## Table of lattice parameter a and density for crystals with the bcc structure

This table holds calculated lattice parameter a and density for 10 crystals with the bcc structure. The calculations used TPSS and were run in JDFTx 1.7.0.

\begin{tabular}{lrr}
\hline
crystal & a (Å) & density (g/cm³) \\
\hline
Al & 3.24 & 2.6 \\
Ti & 3.24 & 4.7 \\
La & 4.17 & 6.3 \\
Zn & 3.10 & 7.3 \\
In & 3.73 & 7.3 \\
Mo & 3.15 & 10.2 \\
Pb & 3.90 & 11.6 \\
Pd & 3.10 & 11.9 \\
Au & 3.27 & 18.7 \\
Pt & 3.15 & 20.8 \\
\hline
\end{tabular}

I see no clear connection between the density and the lattice parameter a of these crystals.